## Exercise on films with (100) faces that contain carbon: surface energy and mean nearest-neighbour distance

The table below lists the surface energy and mean nearest-neighbour distance of 14 films with (100) faces that contain carbon, all calculated with PBEsol in Quantum ESPRESSO 7.5.

| crystal | crystal structure | film | surface energy (J/m²) | mean nearest-neighbour distance (Å) |
|---|---|---|---|---|
| Mo2SiC(100) | Pmn2_1 | 7.5 Å | 2.912 | 2.1204 |
| Hf4CN2(100) | I-4m2 | 6.8 Å | 1.765 | 2.2012 |
| Nb3CN2(100) | C2/m | 4.7 Å | 3.170 | 2.0871 |
| Hf5TiC6(100) | C2/m | 9.7 Å | 3.834 | 2.1901 |
| Zr2CN(100) | P4/nmm | 6.5 Å | 3.264 | 2.1637 |
| YNi2B2C(100) | I4/mmm | 3.5 Å | 2.369 | 1.7972 |
| Si2GeC(100) | P-4m2 | 12.2 Å | 0.652 | 2.0516 |
| Zr5CN4(100) | C2/m | 9.3 Å | 2.857 | 2.1664 |
| CO2(100) | P4_12_12 | 6.0 Å | 0.130 | 1.2852 |
| BaCO3(100) | C2/m | 13.5 Å | 0.355 | 1.5607 |
| Nb4V2C3N3(100) | C2/m | 4.6 Å | 2.767 | 2.0295 |
| TaNbC2(100) | C2/m | 15.7 Å | 3.529 | 2.1696 |
| Ta5MoC6(100) | C2/m | 4.7 Å | 3.711 | 2.1543 |
| Sc3CoC4(100) | Immm | 3.4 Å | 2.079 | 1.7657 |

Compare the surface energy with the mean nearest-neighbour distance: where one is higher, the other is usually larger too. Compare Nb3CN2(100) with Hf4CN2(100). Although Nb3CN2(100) has the higher surface energy of the two (3.170 J/m² against 1.765 J/m²), its mean nearest-neighbour distance of 2.0871 Å is smaller than the 2.2012 Å of Hf4CN2(100). No crystal in the table exceeds Hf5TiC6(100) in surface energy (3.834 J/m²), and none falls below CO2(100) (0.130 J/m²).